Computed band gaps for crystals that contain carbon

B3LYP calculations performed in VASP provide the band gaps of the 10 crystals that contain carbon collected here. Prior to these calculations, all structures were relaxed with PBEsol. No calculation is needed for the mean atomic mass, which follows from the composition given by the formula.

| crystal | structure | band gap (eV) | mean atomic mass (u) |
|---|---|---|---|
| VInC2 | R3m | 1.7 | 47 |
| SnC | P6_3mc | 2.1 | 65 |
| KC | I4_1/acd | 4.9 | 26 |
| GeSiC2 | P6_3mc | 3.9 | 31 |
| CsLuScAsC | P4mm | 1.8 | 88 |
| CsLuScAsC | P4_2mc | 1.7 | 88 |
| TiSiC2 | P3m1 | 2.1 | 25 |
| SiSnC2 | P-4m2 | 2.6 | 43 |
| SiPbC2 | P6_3mc | 2.2 | 65 |
| TiSiCO6 | P2 | 5.7 | 20 |

A higher mean atomic mass is, for most entries, accompanied by a smaller band gap. Compared with TiSiC2, SiSnC2 combines a higher mean atomic mass (43 u versus 25 u) with a larger band gap (2.6 eV versus 2.1 eV), contrary to the tendency stated above.

Not all of these crystals are necessarily makeable, and calculations of this kind do not decide the matter. Some exist only on paper.